### Computed elastic constant C33 and lattice parameter c of selected crystals with the wurtzite structure

This entry collects calculated values of the elastic constant C33 and lattice parameter c for 12 crystals with the wurtzite structure. All calculations were carried out in SevenNet at the SevenNet-l3i5 level.

| crystal | C33 (GPa) | c (Å) |
|---|---|---|
| SiSn | 98.25 | 7.051 |
| InN | 214.91 | 5.788 |
| CuCl | 71.44 | 6.261 |
| CuBr | 68.00 | 6.606 |
| GaN | 343.31 | 5.243 |
| GePb | 36.30 | 7.564 |
| CdS | 83.90 | 6.862 |
| InAs | 81.31 | 7.125 |
| HgS | 76.20 | 6.946 |
| MgTe | 49.18 | 7.484 |
| SiGe | 134.99 | 6.485 |
| InP | 109.31 | 6.887 |

For most pairs of crystals in the table, the one with the higher elastic constant C33 has the smaller lattice parameter c. An exception is SiSn compared with CuCl: its elastic constant C33 is higher, 98.25 GPa against 71.44 GPa, yet its lattice parameter c, 7.051 Å, is larger than the 6.261 Å of CuCl. At the upper end of the lattice parameter c values stands GePb, with 7.564 Å. At the lower end stands GaN, with 5.243 Å. The lattice parameter c increases monotonically through the series InN 5.788 Å, InP 6.887 Å, InAs 7.125 Å, in which one element descends its group.